Here I have collected formation energy, mean nearest-neighbour distance and density for 10 crystals of space group C2/m that contain nitrogen. All values were calculated with PBE, using VASP 6.6.1.

| crystal | formation energy (eV/atom) | mean nearest-neighbour distance (Å) | density (g/cm³) |
|---|---|---|---|
| Y2Sc3N5 | -1.791 | 2.2869 | 4.951 |
| ZrHf2CN2 | -1.556 | 2.2735 | 11.137 |
| YSc2AlN4 | -1.529 | 2.2071 | 4.640 |
| HfTiVN3 | -1.473 | 2.1097 | 8.700 |
| Y4AlN5 | -1.457 | 2.3331 | 5.512 |
| Zr2Nb3N5 | -1.315 | 2.2085 | 7.796 |
| ScB2N3 | -1.103 | 1.5828 | 3.292 |
| WMo5N6 | -0.383 | 2.1737 | 10.235 |
| YIn5N6 | -0.042 | 2.3307 | 7.747 |
| AlIn3N4 | 0.043 | 2.2044 | 7.437 |

In this table I see no clear relation between formation energy and mean nearest-neighbour distance. The mean nearest-neighbour distance is largest for Y4AlN5, with 2.3331 Å, and smallest for ScB2N3, with 1.5828 Å.